### Change in volume per atom and distance to the site's neighbours of zinc-doped crystals that contain oxygen

This table holds calculated values of the change in volume per atom and distance to the site's neighbours for 10 zinc-doped crystals that contain oxygen. The calculations were done in the chgnet package at the CHGNet 0.3.0 level.

```
crystal    crystal structure                      defect  change in volume (%)  mean distance to neighbours (Å)
AlInO3                   R3c  Zn-doped, cell of 40 atoms                   2.8                            2.128
MgAlInO4                Imma  Zn-doped, cell of 28 atoms                   2.3                            2.143
LiSn2BiO6                 R3  Zn-doped, cell of 40 atoms                  -3.9                            1.962
Al2CoO4               spinel  Zn-doped, cell of 28 atoms                  -0.3                            1.973
AlGaIn2O6                 R3  Zn-doped, cell of 40 atoms                   1.4                            2.158
AlCuO2                  R-3m  Zn-doped, cell of 28 atoms                   0.4                            1.900
LiNbWO6                   R3  Zn-doped, cell of 36 atoms                  -0.5                            2.201
ScAl2InO6                 R3  Zn-doped, cell of 40 atoms                   3.0                            2.133
YAlO3                    R32  Zn-doped, cell of 40 atoms                   2.4                            2.204
NbInO4                  P2/c  Zn-doped, cell of 24 atoms                  -1.6                            2.178
```

For the change in volume per atom, the two extremes are Zn-doped ScAl2InO6, at 3.0 %, and Zn-doped LiSn2BiO6, at -3.9 %. For this set of crystals, the distance to the site's neighbours and the change in volume per atom vary without any clear link between them. For the 7 crystals that contain aluminium, the mean change in volume per atom comes to 1.7 %. The remaining crystals average -2.0 %. The distance to the site's neighbours of Zn-doped LiNbWO6 (2.201 Å) is close to that of Zn-doped YAlO3 (2.204 Å). Their change in volume per atom, however, is quite different, -0.5 % for Zn-doped LiNbWO6 and 2.4 % for Zn-doped YAlO3.